**Results: density of states near the Fermi level and net spin moment per atom of films that contain nickel**

The values of density of states near the Fermi level and net spin moment per atom shown here for 9 films that contain nickel come from vdW-DF-cx calculations carried out in SIESTA. Before these calculations, all structures had been relaxed using PBE.

```
crystal,crystal structure,film,DOS within 0.2 eV of the Fermi level (states/eV per atom),net moment per atom (μB)
NiO(001),rock salt,8.4 Å,0.8,0.800
NiPd(100),Pmmn,9.4 Å,1.8,0.523
Fe3Ni2(001),Immm,13.3 Å,0.9,1.848
Ni2Pd(11-20),P-3m1,4.0 Å,1.8,0.634
FeNi(11-20),WC type,8.8 Å,1.0,1.725
Ni3Pt2(001),C2/m,4.2 Å,1.9,0.669
CoNiPt(010),Imm2,5.4 Å,1.4,0.997
NiPt(11-20),WC type,6.8 Å,1.7,0.523
FeNi3(111),Cu3Au type,4.1 Å,1.2,1.205
```

The density of states near the Fermi level and the net spin moment per atom run roughly against each other in this table, in that a higher density of states near the Fermi level usually comes with a smaller net spin moment per atom. This does not hold for Ni3Pt2(001) and NiPt(11-20). The density of states near the Fermi level of Ni3Pt2(001) is higher (1.9 states/eV per atom against 1.7 states/eV per atom), but its net spin moment per atom of 0.669 μB is larger than the 0.523 μB of NiPt(11-20). Of the crystals in the table, 3 contain iron. Their mean net spin moment per atom is 1.593 μB, while that of the others is 0.691 μB.